For 7 crystals of space group Cmc2_1, the table gives Poisson's ratio, density and volume per atom. The values come from MACE-MPA-0 calculations run in MACE.

| crystal | Poisson's ratio | density (g/cm³) | volume per atom (Å³) |
|---|---|---|---|
| Al2GaN3 | 0.245 | 4.2 | 11.0 |
| SiSn2C3 | 0.285 | 5.9 | 14.2 |
| Al2InN3 | 0.272 | 4.8 | 12.1 |
| Si2N2O | 0.206 | 2.7 | 12.2 |
| Zn3TeO2 | 0.352 | 6.0 | 16.3 |
| Ca2YInSe5 | 0.292 | 4.7 | 26.6 |
| Ga3P2N | 0.254 | 4.6 | 17.3 |

On the whole, Poisson's ratio follows density: where the density is higher, the Poisson's ratio tends to be higher. Compare SiSn2C3 with Ca2YInSe5. SiSn2C3 has the higher density, 5.9 g/cm³ against 4.7 g/cm³, and still its Poisson's ratio of 0.285 is lower than the 0.292 of Ca2YInSe5. For the 4 entries that contain nitrogen, the mean Poisson's ratio comes to 0.244, while the rest come to 0.310. At the top of the range in Poisson's ratio stands Zn3TeO2 with 0.352. At the bottom stands Si2N2O with 0.206.